### Volume per atom, minimum optical phonon frequency and maximum zone-centre phonon frequency without LO shift across crystals that contain arsenic

For 14 crystals that contain arsenic, volume per atom, minimum optical phonon frequency and maximum zone-centre phonon frequency without LO shift were calculated with PBEsol using VASP. The results are tabulated below.

| crystal | volume per atom (Å³) | min. optical phonon at Γ (cm⁻¹) | max. phonon at Γ, no LO shift (cm⁻¹) |
|---|---|---|---|
| HfRhAs (half-Heusler) | 18.049 | 179.15 | 215.71 |
| RbCaAs (P4/nmm) | 34.108 | 46.06 | 222.29 |
| Cu2As (P4/nmm) | 13.725 | 68.20 | 234.88 |
| ZnSnAs2 (P-4m2) | 25.052 | 54.87 | 237.09 |
| InAgAsCl (I2_12_12_1) | 27.155 | 10.95 | 250.46 |
| GaInAsP (P-4m2) | 23.958 | 46.97 | 339.01 |
| Ga3AlAs4 (Cm) | 22.758 | 58.30 | 359.22 |
| Ga2Sb2As3P (Pm) | 25.614 | 44.03 | 368.47 |
| GaAl3As4 (P3m1) | 22.872 | 52.92 | 373.45 |
| Al3Ga2As2P3 (Cm) | 21.279 | 76.18 | 431.74 |
| Al2In3As3P2 (R3m) | 24.916 | 35.96 | 433.54 |
| In4As2PN (Cm) | 23.848 | 30.86 | 451.33 |
| CaLiAs (P-6m2) | 20.973 | 103.15 | 457.60 |
| Al3As2N (I-4m2) | 17.695 | 78.59 | 485.90 |

The largest volume per atom is found for RbCaAs and the smallest volume per atom for Cu2As, at 34.108 Å³ and 13.725 Å³. A larger volume per atom generally goes with a lower minimum optical phonon frequency in this set. RbCaAs departs from this. Its volume per atom is larger than that of In4As2PN (34.108 Å³ against 23.848 Å³), yet its minimum optical phonon frequency is higher (46.06 cm⁻¹ against 30.86 cm⁻¹).